Computed mean nearest-neighbour distance and density of states near the Fermi level for films with (001) faces that contain molybdenum

Here we report calculated mean nearest-neighbour distance and density of states near the Fermi level for 18 films with (001) faces that contain molybdenum. All values come from PBE calculations run in VASP 6.6.1.

| crystal | crystal structure | film | mean nearest-neighbour distance (Å) | DOS within 0.2 eV of the Fermi level (states/eV per atom) |
|---|---|---|---|---|
| Ni2WMo(001) | – | 11 Å, W at the surface | 2.517 | 1.42 |
| TiMo(001) | P2_1/m | 10.1 Å | 2.568 | 1.33 |
| W2Mo3(001) | – | 8 Å, W at the surface | 2.653 | 1.33 |
| TiNbMo2(001) | – | 10 Å, Nb at the surface | 2.619 | 1.17 |
| MnNi2Mo(001) | – | 11 Å, Mn at the surface | 2.532 | 1.17 |
| Ta2Mo(001) | Fmmm | 13.6 Å | 2.703 | 0.98 |
| Mo(001) | bcc | 9.5 Å | 2.646 | 0.98 |
| IrMo(001) | Pmma | 9.7 Å | 2.705 | 0.94 |
| Cs2Mo(001) | Pnma | 6.3 Å | 4.017 | 0.92 |
| FeWMo(001) | – | 13 Å, W at the surface | 2.582 | 0.88 |
| TiAlMo2(001) | – | 10 Å, Al at the surface | 2.657 | 0.83 |
| FeMoGe2(001) | P2_1 | 9.8 Å | 2.399 | 0.79 |
| WMo2(001) | Fmmm | 13.5 Å | 2.694 | 0.78 |
| Ru2W4Mo3(001) | – | 14 Å, Ru at the surface | 2.645 | 0.77 |
| HfMoSi(001) | Pnma | 8.1 Å | 2.581 | 0.64 |
| Al12Mo(001) | Im-3 | 7.6 Å | 2.690 | 0.40 |
| MoO2(001) | P4_2/mnm | 4.8 Å | 1.882 | 0.33 |
| TaMoO4(001) | P2_1/c | 7.4 Å | 1.955 | 0.33 |

The mean nearest-neighbour distance and the density of states near the Fermi level do not appear to be related in any systematic way here. At the top end of the mean nearest-neighbour distance values sits Cs2Mo(001) with 4.017 Å. At the bottom end is MoO2(001) with 1.882 Å. Although their mean nearest-neighbour distance is nearly identical, 2.619 Å for TiNbMo2(001) and 2.581 Å for HfMoSi(001), the two differ clearly in density of states near the Fermi level, with 1.17 states/eV per atom and 0.64 states/eV per atom.